## Crystals that contain tin compared by density of states near the Fermi level and Fermi velocity

Using FLEUR MaX-R8.1 with LDA (VWN), we calculated the density of states near the Fermi level and Fermi velocity of 11 crystals that contain tin. Here are the numbers. All calculations start from structures relaxed with PBEsol.

```
crystal   structure  DOS within 0.2 eV of the Fermi level (states/eV per atom)  mean Fermi velocity (×10⁵ m/s)
Co2AuSn      P4/mmm                                                      0.914                           1.887
TiSn       P6_3/mmc                                                      0.426                           2.690
TaSn       P6_3/mmc                                                      1.139                           2.960
NiSn      CsCl type                                                      0.565                           6.151
LiMgRhSn      F-43m                                                      0.412                           7.771
LiMgAgSn      F-43m                                                      0.187                           8.935
CuAuSn2       P-3m1                                                      0.324                          11.261
SnSb           I4mm                                                      0.353                          12.311
GeSn          I-4m2                                                      0.434                          12.444
SnAs           I4mm                                                      0.273                          13.125
SnP            I4mm                                                      0.249                          13.566
```

As a rule of thumb for this table, the higher the Fermi velocity, the lower the density of states near the Fermi level, although the trend is not strict. The trend does not hold for GeSn and LiMgAgSn. The Fermi velocity is 12.444 ×10⁵ m/s for GeSn and 8.935 ×10⁵ m/s for LiMgAgSn, while the density of states near the Fermi level is 0.434 states/eV per atom for GeSn, which is higher than the 0.187 states/eV per atom of LiMgAgSn.